The table below lists 10 crystals that contain arsenic. For each crystal it gives the maximum zone-centre phonon frequency without LO shift, shear modulus and Debye temperature. All values were calculated with PBE in VASP 6.6.1.

| crystal | structure | max. phonon at Γ, no LO shift (cm⁻¹) | shear modulus (GPa) | elastic Debye temperature (K) |
|---|---|---|---|---|
| Al2B3As5 | C2 | 604.7 | 71 | 510.48 |
| Al5AsP4 | I-4 | 420.1 | 46 | 500.06 |
| Al5GaAs4P2 | Cm | 402.7 | 42 | 408.97 |
| GaAlAs2 | R3m | 348.4 | 40 | 350.82 |
| AlAs | zinc blende | 345.7 | 40 | 383.77 |
| ZnGeAs2 | I-42d | 256.4 | 37 | 310.31 |
| Al3BSb2As2 | Pmm2 | 509.9 | 37 | 338.84 |
| Al3Ga2Sb4As | Imm2 | 333.2 | 30 | 280.10 |
| Li2AgAs | Cmcm | 373.8 | 14 | 223.73 |
| Na2PdAs2 | Cmcm | 274.3 | 7 | 154.58 |

The shear modulus and the Debye temperature tend to move together. Where the shear modulus is higher, the Debye temperature is usually higher too. A few crystals may not follow this.